Crystals that contain zirconium: effective electron mass and band gap

Calculations with vdW-DF-cx in SIESTA gave the effective electron mass and band gap of 13 crystals that contain zirconium. The table shows the results. These calculations start from structures relaxed beforehand with PBEsol. The column for mean atomic mass does not come from the calculations. It is taken from the formula.

```
crystal,structure,electron mass (mₑ),mean atomic mass (u),band gap (eV)
ZrSnPb2O6,P4/mmm,0.26,72.03,2.411
Ca2ZrSnO6,P4/mmm,0.36,38.61,3.500
ZrGeO4,Cmmm,0.36,37.98,1.254
Ba2SrZr3O9,Pmm2,0.56,52.00,3.151
Ba4Zr3SnO12,P4/mmm,0.58,56.68,2.673
ZrWO5,Pmn2_1,0.66,50.72,0.964
BaSrZr2O6,I-42m,0.69,50.34,3.497
KLaZr2O6,Amm2,0.70,45.64,3.160
Li4ZrO4,Cmcm,0.70,20.33,4.476
ZrHfO4,P-4m2,0.82,55.62,4.204
ZrHf3O8,I-42m,0.82,62.89,4.387
ZrHfO4,Pmmn,0.91,55.62,4.148
ZrO2,P2_1/c,1.40,41.07,3.513
```

There is a trend between the band gap and the effective electron mass. Crystals with a larger band gap mostly show a larger effective electron mass. Li4ZrO4 and ZrO2 break the pattern. The band gap is 4.476 eV for Li4ZrO4 and 3.513 eV for ZrO2. The effective electron mass is 0.70 mₑ for Li4ZrO4 and 1.40 mₑ for ZrO2, so that of Li4ZrO4 is smaller. The band gap of Ca2ZrSnO6 (3.500 eV) is close to that of ZrO2 (3.513 eV). The effective electron mass is not. It is 0.36 mₑ for Ca2ZrSnO6 and 1.40 mₑ for ZrO2. We can split the table in two. The 3 crystals that contain tin average 0.40 mₑ in effective electron mass. The others average 0.76 mₑ. The effective electron mass ranges from 0.26 mₑ for ZrSnPb2O6 to 1.40 mₑ for ZrO2.